### Computed lattice parameter c, mean nearest-neighbour distance, density and band gap in crystals of space group Cm that contain hydrogen

This table summarizes calculated values of lattice parameter c, mean nearest-neighbour distance, density and band gap for 6 crystals of space group Cm that contain hydrogen. Each value comes from PBEsol, as implemented in CP2K 2026.2.

| crystal | c (Å) | mean nearest-neighbour distance (Å) | density (g/cm³) | band gap (eV) |
|---|---|---|---|---|
| KPH2SO3 | 5.91 | 1.5056 | 2.223 | 4.52 |
| KPH2SeO3 | 6.07 | 1.5389 | 2.787 | 3.74 |
| KPTeH2O3 | 6.46 | 1.5722 | 3.133 | 2.78 |
| RbPTeH2O3 | 6.68 | 1.5881 | 3.467 | 2.66 |
| CsPTeH2O3 | 7.11 | 1.6053 | 3.678 | 2.51 |
| TaVH | 4.49 | 1.8248 | 11.689 | 0.00 |

The band gap ranges from 0.00 eV for TaVH to 4.52 eV for KPH2SO3. Without exception, arranging the crystals by density places them in the opposite sequence to arranging them by band gap.